# Point defects in crystals that contain cadmium and their computed maximum gap near the Fermi level and defect formation energy

Calculations with HSE06 in VASP 6.6.1 supply the maximum gap near the Fermi level and defect formation energy of 6 point defects in crystals that contain cadmium, and the table collects the results.

```
crystal,crystal structure,defect,max. gap near the Fermi level (eV),defect formation energy (eV)
ZnCd4Te4Se,I-4m2,"Cd-on-Te antisite (next to 2 Cd and 2 Zn), cell of 30 atoms",0.70,3.5
Zn3Cd4SeS6,R3m,"Cd interstitial, cell of 43 atoms",1.69,2.6
Mg3Cd3Te2S4,Pm,"Cd-on-Mg antisite (site 1 of 3), cell of 48 atoms",1.83,1.3
CdSiSnO5,C2/c,"Si-on-Sn antisite, cell of 48 atoms",3.93,-2.4
Cd2SeS,I-42d,"He interstitial, cell of 41 atoms",1.89,0.5
Ga4CdO7,C2/c,"O interstitial, cell of 25 atoms",3.72,1.9
```

The Si-on-Sn antisite in CdSiSnO5 stands out with a maximum gap near the Fermi level of 3.93 eV, the largest in the table, while the maximum gap near the Fermi level of the Cd-on-Te antisite in ZnCd4Te4Se, at 0.70 eV, is the smallest. A general trend links the two properties, in that a higher defect formation energy usually comes with a smaller maximum gap near the Fermi level. The O interstitial in Ga4CdO7 and the Cd-on-Mg antisite in Mg3Cd3Te2S4 run against this tendency. The O interstitial in Ga4CdO7 has the higher defect formation energy (1.9 eV against 1.3 eV), while its maximum gap near the Fermi level of 3.72 eV is larger than the 1.83 eV of the Cd-on-Mg antisite in Mg3Cd3Te2S4.

Throughout, the defects carry no charge, and their energies assume that atoms are exchanged with the pure elements.